Formation energy and band gap for a set of crystals of four elements

The formation energy and band gap listed here for 11 crystals of four elements are calculated values (PBE, SIESTA). The mean atomic mass follows directly from each formula and is not an output of the calculations. Measured band gaps are usually larger than those calculated with PBE. Some of these crystals exist only on paper, and calculations of this kind do not show which of them can be made.

```
crystal     structure  formation energy (eV/atom)  mean atomic mass (u)  band gap (eV)
BaSrTi2O6        Pmm2                      -3.275                 41.67          1.784
PdIr3Si3Ge         Pm                      -0.563                105.00          0.000
ZrHfW2Mo2        Imm2                      -0.149                138.22          0.000
Sn4PbTe4Se       I4mm                      -0.350                127.14          0.233
CsRbLu2Se4       C2/m                      -1.804                110.53          1.962
BaCaHf2O6      P4/mmm                      -3.397                 63.04          3.546
LaLuMgO4         I4mm                      -3.121                 57.45          2.968
BaNi2AsP         Cmme                      -0.748                 72.12          0.000
Ti2VCN2          Imm2                      -1.424                 31.12          0.000
MnFe3CoPd3      P-4m2                      -0.043                 75.08          0.000
V2MnCdO7           C2                      -2.114                 34.66          0.927
```

If the table is split, the 4 crystals that contain oxygen come to a mean band gap of 2.306 eV, the rest to 0.314 eV. A higher formation energy generally goes with a smaller band gap here, though not in every case. An exception: Sn4PbTe4Se has a higher formation energy than Ti2VCN2 (-0.350 eV/atom against -1.424 eV/atom), yet its band gap is larger (0.233 eV against 0.000 eV).